Using PET-OMAD-S in UPET, we calculated the volume per atom and linear thermal expansion coefficient at 300 K of 14 crystals that contain silver, and the results are listed below.

| crystal | volume per atom (Å³) | linear thermal expansion at 300 K (×10⁻⁶/K) |
|---|---|---|
| Ag2O (CdI2 type) | 13.7 | 12 |
| Li2AgGe (F-43m) | 14.7 | 24 |
| AgPd (P4/mmm) | 15.5 | 13 |
| AlAg (P4/mmm) | 16.3 | 20 |
| Li2InAg (F-43m) | 17.0 | 24 |
| MgCdAg2 (Heusler) | 17.8 | 23 |
| ScAg2 (I4/mmm) | 18.0 | 13 |
| InAg2Au (P-3m1) | 18.1 | 22 |
| Y3Ag2Ir (P-3m1) | 21.4 | 12 |
| LiAg3Br4 (Pm-3m) | 22.5 | 31 |
| AgBr (rock salt) | 22.9 | 27 |
| AlAgSe2 (I-42d) | 24.1 | 7 |
| Y2TlAg (Heusler) | 24.6 | 16 |
| AlGaAg2Te4 (I-4) | 30.0 | 7 |

- The table spans volume per atom values from 13.7 Å³ for Ag2O up to 30.0 Å³ for AlGaAg2Te4.
- There is no obvious link between volume per atom and linear thermal expansion coefficient at 300 K among these crystals.
- On average, the volume per atom is 23.5 Å³ for the 3 crystals that contain aluminium, and 18.7 Å³ for the others.
- A similar volume per atom does not guarantee a similar linear thermal expansion coefficient at 300 K. For MgCdAg2 the values are 17.8 Å³ and 23 ×10⁻⁶/K, for ScAg2 they are 18.0 Å³ and 13 ×10⁻⁶/K.